# Films that contain molybdenum: surface energy and mean nearest-neighbour distance

The table lists the surface energy and mean nearest-neighbour distance of 12 films that contain molybdenum, calculated with PET-OMat-S in UPET.

```
crystal         crystal structure    film  surface energy (J/m²)  mean nearest-neighbour distance (Å)
WMo(110)                CsCl type  11.1 Å                  3.002                                 2.68
Mo3Sn(0001)              P6_3/mmc   7.0 Å                  1.567                                 2.67
MoGe2(101)                 I4/mmm   9.3 Å                  1.468                                 2.66
TiMo5(100)                   P2/m  10.9 Å                  3.061                                 2.61
WMoSi2Ge2(110)               C2/m  12.0 Å                  1.694                                 2.60
WMoSb2(11-20)               P-6m2   7.1 Å                  0.593                                 2.56
MnMo(100)                    Cmmm   9.3 Å                  2.736                                 2.52
CoMo2(101)                 I4/mcm   7.4 Å                  2.869                                 2.44
NbWMoC3(010)                 Amm2   5.9 Å                  3.087                                 2.10
NbMoN2(11-20)               P-6m2   7.3 Å                  1.486                                 2.09
VMoN2(10-10)             P6_3/mmc   9.7 Å                  2.244                                 2.06
Fe2MoB4(001)                 Immm  12.5 Å                  2.394                                 1.94
```

The mean nearest-neighbour distance ranges from 1.94 Å for Fe2MoB4(001) up to 2.68 Å for WMo(110). In this set the mean nearest-neighbour distance does not follow the surface energy in any clear way. MoGe2(101) and NbMoN2(11-20) share almost the same surface energy (1.468 J/m², 1.486 J/m²) and still differ clearly in mean nearest-neighbour distance (2.66 Å, 2.09 Å).